**Computed surface energy, work function and mean nearest-neighbour distance for films that contain gold**

Runs in VASP 6.6.1 with r2SCAN gave the surface energy, work function and mean nearest-neighbour distance of the 9 films that contain gold listed in the table.

```
crystal          crystal structure    film  surface energy (J/m²)  work function (eV)  mean nearest-neighbour distance (Å)
AuPt(11-20)                WC type   9.7 Å                    1.4                5.18                               2.6991
AgAu3(111)              Cu3Au type   7.0 Å                    0.9                5.05                               2.9033
InAg2Au(11-20)                P3m1   4.5 Å                    0.8                4.45                               2.7614
ScAuSi(11-20)                P-6m2   4.2 Å                    1.5                4.40                               2.6113
ZrAu2(110)                  I4/mmm  12.5 Å                    1.2                4.37                               2.8923
Cu3AuSn4(10-10)              P-3m1   7.2 Å                    0.8                4.31                               2.5752
In2Au(110)            antifluorite   9.2 Å                    0.7                4.30                               2.8377
YAuSn(110)            half-Heusler   7.0 Å                    1.3                4.13                               2.8600
Zr5HfAgAu2(100)               Fmm2   6.9 Å                    1.8                3.81                               2.8575
```

Across these crystals, the work function showed no clear dependence on the surface energy. The highest surface energy in the table was found for Zr5HfAgAu2(100), at 1.8 J/m². The lowest surface energy was that of In2Au(110), at 0.7 J/m².